## Computed effective electron mass, lattice parameter a and shear modulus for crystals of space group P3m1

Below, 8 crystals of space group P3m1 with their effective electron mass, lattice parameter a and shear modulus, each value calculated at the rev-vdW-DF2 level in CP2K 2026.2.

```
crystal     electron mass (mₑ)  a (Å)  shear modulus (GPa)
Ag2PbSbI                  0.23   4.66                 5.71
ZnCd3Te4                  0.04   4.59                13.84
K2Pb2SbP                  0.34   4.45                12.35
Ag2PbPI                   0.16   4.40                15.22
K2Sn2SbP                  0.52   4.28                15.40
AlGaIn2Te4                0.27   4.24                12.91
PtSnS4                    0.54   3.65                25.79
ScInN2                    0.20   3.56                46.55
```

There is an inverse tendency between shear modulus and lattice parameter a. Where the shear modulus is higher, the lattice parameter a is mostly smaller. Ag2PbPI goes against this: its shear modulus is higher than that of AlGaIn2Te4 (15.22 GPa against 12.91 GPa), yet its lattice parameter a is larger (4.40 Å against 4.24 Å). Mean shear modulus: 11.09 GPa for the 3 crystals that contain lead, 22.90 GPa for the remaining ones. Of all entries, ScInN2 has the highest shear modulus, at 46.55 GPa. Ag2PbSbI has the lowest, at 5.71 GPa.